The table lists the distance to the site's neighbours, density of states near the Fermi level and substitution energy of 14 point defects in crystals that contain iridium, calculated with HSE06 in the unnamed plane-wave code.

| crystal | crystal structure | defect | mean distance to neighbours (Å) | DOS within 0.4 eV of the Fermi level (states/eV per atom) | substitution energy (eV) |
|---|---|---|---|---|---|
| Ir3Mo | P6_3/mmc | Ag-doped, cell of 24 atoms | 2.755 | 0.486 | 2.49 |
| BaGa6Ir | P4/mmm | K-doped, cell of 32 atoms | 3.465 | 0.327 | 1.87 |
| Ba2IrO4 | I4/mmm | S-doped, cell of 35 atoms | 2.330 | 0.278 | 1.85 |
| Zr2PtIr3Si4 | P-4m2 | Ti-doped, cell of 30 atoms | 3.090 | 0.279 | 1.35 |
| VIr3 | Cu3Au type | Co-doped, cell of 32 atoms | 2.640 | 0.355 | 1.35 |
| Ir3W | P6_3/mmc | Ni-doped, cell of 24 atoms | 2.700 | 0.440 | 0.79 |
| IrGe4 | P3_121 | Pt-doped, cell of 30 atoms | 2.599 | 0.161 | 0.13 |
| TiIr3 | Cu3Au type | Nb-doped, cell of 32 atoms | 2.724 | 0.486 | 0.12 |
| TaAl4Ir5 | P4/mmm | Nb-doped, cell of 40 atoms | 2.863 | 0.151 | 0.06 |
| IrO2 | P4_2/mnm | Li-doped, cell of 24 atoms | 2.009 | 0.280 | −0.32 |
| Ti3In3Ir2 | P-62m | Sc-doped, cell of 24 atoms | 2.940 | 0.267 | −0.42 |
| BaIrGe | P4/nmm | Si-doped, cell of 48 atoms | 2.362 | 0.473 | −0.50 |
| IrSn2 | fluorite | Pt-doped, cell of 24 atoms | 2.784 | 0.334 | −0.69 |
| Ir | fcc | Ta-doped, cell of 27 atoms | 2.685 | 0.621 | −3.17 |

The distance to the site's neighbours ranges from 2.009 Å for Li-doped IrO2 to 3.465 Å for K-doped BaGa6Ir. Sorting by the distance to the site's neighbours gives no clear order in the substitution energy. Defect energies are computed for neutral defects. The atoms involved are exchanged with the pure elements.